**Calculated values of mean nearest-neighbour distance and elastic constant C12 for crystals of two elements**

All values in the table below are results of calculations with PBEsol in the unnamed code. They give the mean nearest-neighbour distance and elastic constant C12 of 10 crystals of two elements.

| crystal | structure | mean nearest-neighbour distance (Å) | C12 (GPa) |
|---|---|---|---|
| AlNi3 | Cu3Au type | 2.4884 | 169.99 |
| ThNi2 | P6/mmm | 2.5573 | 166.98 |
| TaW7 | P-4m2 | 2.5982 | 159.12 |
| TaNb | CsCl type | 2.8376 | 155.21 |
| NbMo2 | I4/mmm | 2.7297 | 153.08 |
| Ta3Pt | Pm-3n | 2.6433 | 134.43 |
| Ti2In | P6_3/mmc | 2.7443 | 113.61 |
| NiSn2 | P-3m1 | 2.5752 | 56.83 |
| MoO3 | ReO3 type | 1.8942 | 48.97 |
| CO2 | I-42d | 1.3927 | -21.23 |

A relation between the elastic constant C12 and the mean nearest-neighbour distance is not apparent from these data.